## Results: formation energy and density of crystals that contain germanium

The table below lists the formation energy and density of 11 crystals that contain germanium, all calculated with rev-vdW-DF2 in VASP.

```
crystal      structure  formation energy (eV/atom)  density (g/cm³)
Ta3Ge2Sn3C4       P3m1                       0.493             8.31
NbGe2Sb           P3m1                       0.272             6.07
Si3GeSn2C4         R3m                       0.244             4.95
ZrSi7Ge4C4        P3m1                       0.122             4.28
Nb2Si6Ge3C5       P3m1                       0.105             4.62
GeSe          wurtzite                      -0.094             4.41
GeSe              Ibam                      -0.147             5.17
MnGe3Se3S           Pm                      -0.272             5.25
Ge4Se3S            P-1                      -0.282             5.08
Ge3SnSe2S2          Pm                      -0.368             5.01
CdCu2Ge3O6        P4mm                      -0.889             5.60
```

We see no consistent pattern between the density and the formation energy among these entries. Taking only the 4 crystals that contain carbon, the mean formation energy is 0.241 eV/atom. For the others it is -0.254 eV/atom.